### Calculated elastic constant C12, elastic constant C11, shear modulus and elastic constant C44 of crystals with the rock-salt structure

Below, 6 crystals with the rock-salt structure are compared by their elastic constant C12, elastic constant C11, shear modulus and elastic constant C44, each calculated with vdW-DF2 as implemented in SIESTA.

```
crystal  C12 (GPa)  C11 (GPa)  shear modulus (GPa)  C44 (GPa)
RbCl           7.5       54.4                 11.9        7.3
NaCl          13.5       61.8                 18.1       14.9
ScN           98.7      332.0                139.8      157.8
KCl            7.5       53.7                 12.0        7.5
AlN          151.4      325.8                179.5      289.9
CsCl           7.6       52.9                 10.7        6.1
```

At one end of the range sits ScN, with an elastic constant C11 of 332.0 GPa. At the other end is CsCl, with 52.9 GPa. There is a general trend for the shear modulus to be higher where the elastic constant C11 is higher. Not every crystal follows this pattern. Compare RbCl and KCl, whose elastic constant C11 values are 54.4 GPa and 53.7 GPa, respectively. Although the elastic constant C11 of RbCl is higher, its shear modulus (11.9 GPa) is lower than that of KCl (12.0 GPa).